For 7 crystals of space group P-1 that contain molybdenum, the lattice parameter c, lattice parameter b and volume per atom were calculated with PBEsol in VASP. The results are given below. Unlike the other columns, the mean atomic mass follows from the formula alone.

```
crystal	c (Å)	b (Å)	mean atomic mass (u)	volume per atom (Å³)
Cr2WMoSi8	6.27	6.2594	50.7	12.533
Li4V2WMoO8	5.51	5.4937	33.6	8.534
NbMo3	5.46	5.2485	95.2	15.796
MgMoH2O5	6.89	5.7772	22.5	11.699
VW2MoSi8	6.36	6.3618	61.6	13.151
WMo3	5.43	5.2063	117.9	15.449
CrWMo2B16	8.02	5.7735	30.0	8.158
```

CrWMo2B16 shows the largest lattice parameter c in the table (8.02 Å). The smallest lattice parameter c belongs to WMo3 (5.43 Å). Crystals with a higher mean atomic mass tend to have a smaller lattice parameter c, though not without exception. One exception is VW2MoSi8 compared with Li4V2WMoO8. Its mean atomic mass of 61.6 u exceeds the 33.6 u of Li4V2WMoO8, while its lattice parameter c of 6.36 Å is larger than the 5.51 Å of Li4V2WMoO8.